# Mean nearest-neighbour distance and minimum optical phonon frequency of crystals of four elements

The table lists mean nearest-neighbour distance and minimum optical phonon frequency for 13 crystals of four elements, calculated with PBE+D3(BJ) in VASP.

| crystal | structure | mean nearest-neighbour distance (Å) | min. optical phonon at Γ (cm⁻¹) |
|---|---|---|---|
| GaInSeS | P3m1 | 2.51 | 19.2 |
| ZnCdTeSe | Pmm2 | 2.69 | 29.0 |
| ZnCdSeS | P3m1 | 2.45 | 41.4 |
| HfTiN2Cl2 | Pmm2 | 2.20 | 86.5 |
| Hf2PtSnS8 | P2/m | 2.48 | 28.1 |
| TiHgCl2O2 | Pmm2 | 2.18 | -118.0 |
| Ti2BrN2F | Pmm2 | 2.10 | -132.4 |
| Ti2IBrN2 | Pmm2 | 2.24 | 48.2 |
| TiCdCl2O2 | Pmm2 | 2.16 | -130.7 |
| YBiS2O | P4/nmm | 2.46 | 30.9 |
| Ga2In2SeS3 | P3m1 | 2.48 | 17.4 |
| AlBiAsP | P3m1 | 2.51 | 29.6 |
| ZnCdNCl | P3m1 | 2.12 | 57.6 |

Sorting the crystals by mean nearest-neighbour distance leaves the minimum optical phonon frequencies without a clear trend. Of the crystals in the table, 3 contain oxygen. Their mean minimum optical phonon frequency is -72.6 cm⁻¹, and that of the others is 22.5 cm⁻¹. Negative values in the phonon table should be read as imaginary frequencies. If one appears, the structure as set up here is not stable.